This table gives the degree of spin polarisation near the Fermi level, maximum atomic spin moment and density of states near the Fermi level of 7 crystals that contain molybdenum. Every value was computed with PW91 using SIESTA. Before the calculations, each structure was relaxed with PBEsol.

| crystal | structure | degree of spin polarisation (%) | max. spin moment of an atom (μB) | DOS within 0.2 eV of the Fermi level (states/eV per atom) |
|---|---|---|---|---|
| Ba2FeMoO6 | P4/mmm | 39.99 | 3.47 | 0.263 |
| Ba2MnMoO6 | P4/mmm | 15.32 | 3.28 | 0.257 |
| FeMo2 | CdI2 type | 16.41 | 2.46 | 0.681 |
| Ba2CoMoO6 | P4/mmm | 61.75 | 2.39 | 0.366 |
| MoO2 | P4_2/mnm | 43.38 | 1.61 | 0.360 |
| BaMoS3 | P6_3/mmc | 67.53 | 1.15 | 0.402 |
| FeMoSi2 | P2_1 | 1.15 | 0.71 | 0.755 |

Among all entries, FeMoSi2 shows the highest density of states near the Fermi level (0.755 states/eV per atom) and Ba2MnMoO6 the lowest (0.257 states/eV per atom). Crystals with a higher density of states near the Fermi level mostly have a smaller maximum atomic spin moment, though there are exceptions.

FeMo2 and MoO2 run against this tendency: FeMo2 has the higher density of states near the Fermi level of the two (0.681 states/eV per atom against 0.360 states/eV per atom), yet its maximum atomic spin moment is larger (2.46 μB against 1.61 μB). Crystals that contain oxygen, 4 in all, reach a mean density of states near the Fermi level of 0.311 states/eV per atom. The remaining ones come to 0.613 states/eV per atom.